For 7 crystals of space group Pmmm that contain nitrogen, the volume per atom and lattice parameter b were calculated with PBE using SIESTA, and the results are given below.

| crystal | volume per atom (Å³) | b (Å) |
|---|---|---|
| Al3InN4 | 9.8 | 4.307 |
| Hf2RuSiN4 | 10.8 | 4.337 |
| Hf2TiRuN4 | 11.0 | 4.465 |
| Sc3AlN4 | 10.9 | 4.467 |
| Sc3GaN4 | 11.2 | 4.507 |
| Cd3SbN | 22.2 | 4.658 |
| Sn2BrNF4 | 22.4 | 5.039 |

- Of all entries, Sn2BrNF4 has the largest lattice parameter b, 5.039 Å, and Al3InN4 the smallest, 4.307 Å.
- Crystals with a larger volume per atom mostly have a larger lattice parameter b as well, though not without exception.
- Hf2TiRuN4 has a larger volume per atom than Sc3AlN4 (11.0 Å³ against 10.9 Å³), yet its lattice parameter b is smaller: 4.465 Å against 4.467 Å.